The table below gives the lattice parameter a, basal-plane product of resistivity and mean free path, minimum optical phonon frequency and Poisson's ratio of 6 crystals of the NiAs type, calculated with PBE in VASP.

```
crystal  a (Å)  basal-plane product of resistivity and mean free path (×10⁻¹⁶ Ω m²)  min. optical phonon at Γ (cm⁻¹)  Poisson's ratio
TaN      2.969                                                                36.99                            112.2            0.238
NbN      2.982                                                                25.59                            166.9            0.253
PtPb     4.379                                                                 9.19                             67.3            0.354
PtBi     4.429                                                                 9.09                             66.8            0.373
NbCu     4.037                                                                22.61                            132.8            0.413
AuHg     4.491                                                                14.43                             62.1            0.421
```

- At 166.9 cm⁻¹, the minimum optical phonon frequency of NbN is the highest in the table. That of AuHg, at 62.1 cm⁻¹, is the lowest.
- Crystals with a higher minimum optical phonon frequency tend, on the whole, to have a smaller lattice parameter a.
- An exception can be seen in NbN, whose minimum optical phonon frequency (166.9 cm⁻¹) is higher than that of TaN (112.2 cm⁻¹), while its lattice parameter a (2.982 Å) is larger than that of TaN (2.969 Å).